## Computed mean nearest-neighbour distance and minimum optical phonon frequency in crystals that contain palladium

The table below lists the mean nearest-neighbour distance and minimum optical phonon frequency of 14 crystals that contain palladium, which I calculated with MACE-MPA-0 in MACE. Unlike the other values, the mean atomic mass follows from the chemical formula and not from the calculations.

```json
[
  {"crystal": "ZrPdSi", "structure": "P-62m", "mean nearest-neighbour distance (Å)": 2.615, "min. optical phonon at Γ (cm⁻¹)": 102.3, "mean atomic mass (u)": 75},
  {"crystal": "Co3Pd", "structure": "Imm2", "mean nearest-neighbour distance (Å)": 2.517, "min. optical phonon at Γ (cm⁻¹)": 100.2, "mean atomic mass (u)": 71},
  {"crystal": "Co2PdIrSi4", "structure": "Pm", "mean nearest-neighbour distance (Å)": 2.323, "min. optical phonon at Γ (cm⁻¹)": 97.0, "mean atomic mass (u)": 66},
  {"crystal": "Ni3Pd3Sn2", "structure": "Pmm2", "mean nearest-neighbour distance (Å)": 2.671, "min. optical phonon at Γ (cm⁻¹)": 88.5, "mean atomic mass (u)": 92},
  {"crystal": "CoNi2Pd", "structure": "P3m1", "mean nearest-neighbour distance (Å)": 2.503, "min. optical phonon at Γ (cm⁻¹)": 88.3, "mean atomic mass (u)": 71},
  {"crystal": "MnFe2Ni6Pd3", "structure": "Pm", "mean nearest-neighbour distance (Å)": 2.529, "min. optical phonon at Γ (cm⁻¹)": 87.5, "mean atomic mass (u)": 70},
  {"crystal": "Fe3Ni4Pd4Pt", "structure": "Pmm2", "mean nearest-neighbour distance (Å)": 2.598, "min. optical phonon at Γ (cm⁻¹)": 78.3, "mean atomic mass (u)": 85},
  {"crystal": "Co2PdRuSi8", "structure": "Pmm2", "mean nearest-neighbour distance (Å)": 2.338, "min. optical phonon at Γ (cm⁻¹)": 69.8, "mean atomic mass (u)": 46},
  {"crystal": "Co3Pd3Si2Ge", "structure": "Pm", "mean nearest-neighbour distance (Å)": 2.327, "min. optical phonon at Γ (cm⁻¹)": 67.3, "mean atomic mass (u)": 69},
  {"crystal": "Ti7PdSi8", "structure": "Pm", "mean nearest-neighbour distance (Å)": 2.461, "min. optical phonon at Γ (cm⁻¹)": 61.5, "mean atomic mass (u)": 42},
  {"crystal": "AgAuPd2Sn2", "structure": "P3m1", "mean nearest-neighbour distance (Å)": 2.827, "min. optical phonon at Γ (cm⁻¹)": 49.8, "mean atomic mass (u)": 126},
  {"crystal": "Co2Pd3Si10", "structure": "I4/mmm", "mean nearest-neighbour distance (Å)": 2.416, "min. optical phonon at Γ (cm⁻¹)": -40.7, "mean atomic mass (u)": 48},
  {"crystal": "SrPd2BiP", "structure": "I4mm", "mean nearest-neighbour distance (Å)": 2.691, "min. optical phonon at Γ (cm⁻¹)": -56.0, "mean atomic mass (u)": 108},
  {"crystal": "Ba2Ca2CdPd3O8", "structure": "P4/mmm", "mean nearest-neighbour distance (Å)": 2.179, "min. optical phonon at Γ (cm⁻¹)": -82.2, "mean atomic mass (u)": 57}
]
```

Here minimum optical phonon frequency and mean atomic mass do not follow each other in any obvious way. If we sort the table by minimum optical phonon frequency, Ba2Ca2CdPd3O8 comes at one end with -82.2 cm⁻¹ and ZrPdSi at the other with 102.3 cm⁻¹. In this table I list imaginary phonon frequencies as negative numbers. A negative entry therefore tells us that the structure is not stable in this form. Keep in mind that some of these crystals exist only on paper, and calculations like these do not show which of them can be made.